This table lists the distance to the site's neighbours, substitution energy and change in volume per atom of 6 point defects in crystals that contain nickel, as calculated with SevenNet-l3i5 in SevenNet.

```
crystal    crystal structure                      defect  mean distance to neighbours (Å)  substitution energy (eV)  change in volume (%)
Ni                       fcc  Fe-doped, cell of 27 atoms                            2.477                     −0.41                   0.1
Ni2AuSn               P4/mmm  In-doped, cell of 32 atoms                            2.800                     −0.08                  −0.1
Ni3Pt             Cu3Au type  Pd-doped, cell of 32 atoms                            2.633                      0.36                   1.2
Fe3NiPdPt               Amm2  Ru-doped, cell of 36 atoms                            2.653                      1.52                   0.0
MgNi4S8                 R-3m  Cu-doped, cell of 26 atoms                            2.378                      0.45                   1.8
NiRuSi                    Pm  Al-doped, cell of 24 atoms                            2.669                     −0.40                   1.2
```

With 1.8 %, Cu-doped MgNi4S8 has the largest change in volume per atom listed, while In-doped Ni2AuSn has the smallest at −0.1 %. In most cases, the crystals whose distance to the site's neighbours is larger have a smaller change in volume per atom. Against the tendency, Al-doped NiRuSi has a larger distance to the site's neighbours than Fe-doped Ni (2.669 Å against 2.477 Å) and still a change in volume per atom that is larger, 1.2 % against 0.1 %. Close in distance to the site's neighbours (2.653 Å and 2.669 Å), Ru-doped Fe3NiPdPt and Al-doped NiRuSi are clearly apart in change in volume per atom (0.0 % and 1.2 %).

Defect energies refer to neutral defects and to atoms exchanged with the pure elements.